# Computed electron affinity and minimum direct gap for films that contain hafnium

Calculations with VASP at the PBE level yielded the electron affinity and minimum direct gap reported below for 14 films that contain hafnium. Structural relaxation preceded these calculations and was done with PBEsol.

| crystal | crystal structure | film | electron affinity (eV) | minimum direct gap (eV) |
|---|---|---|---|---|
| HfMoO5(100) | Pmn2_1 | 9.6 Å | 5.448 | 1.657 |
| HfSiO4(110) | F-43m | 8.7 Å | 5.138 | 0.767 |
| Hf3SiO8(010) | Cmmm | 9.9 Å | 4.895 | 2.180 |
| BaHfTe3(100) | Pnma | 16.1 Å | 4.374 | 0.738 |
| Hf2NiPtGe2(11-20) | R3m | 4.2 Å | 3.797 | 0.283 |
| HfTiO4(100) | C2/m | 15.1 Å | 3.741 | 2.461 |
| RbHfAgTe3(010) | P2_1/m | 4.2 Å | 3.724 | 1.476 |
| ZrHfO4(010) | Pc | 15.1 Å | 3.526 | 3.581 |
| HfSO(001) | P2_13 | 8.4 Å | 2.892 | 2.338 |
| Hf2N2O(100) | C2/m | 17.8 Å | 2.811 | 2.104 |
| Cs2HfCl6(111) | Fm-3m | 17.8 Å | 2.546 | 4.270 |
| HfO2(100) | P4_2/nmc | 5.3 Å | 2.088 | 2.491 |
| SrHfO3(100) | I4/mcm | 11.4 Å | 2.067 | 3.975 |
| BaSrHf2O6(100) | I-42m | 5.8 Å | 1.408 | 3.621 |

The minimum direct gap ranges from 0.283 eV for Hf2NiPtGe2(11-20) to 4.270 eV for Cs2HfCl6(111). Across the table, the electron affinity generally runs opposite to the minimum direct gap: where the minimum direct gap is larger, the electron affinity is usually smaller.

This trend does not hold for every pair, however. Of HfMoO5(100) and Hf2NiPtGe2(11-20), HfMoO5(100) has the larger minimum direct gap (1.657 eV against 0.283 eV), yet its electron affinity (5.448 eV) is larger than that of Hf2NiPtGe2(11-20) (3.797 eV). With minimum direct gaps of 2.461 eV and 2.491 eV, HfTiO4(100) and HfO2(100) are nearly alike in this respect, whereas their electron affinities, 3.741 eV and 2.088 eV, are clearly not.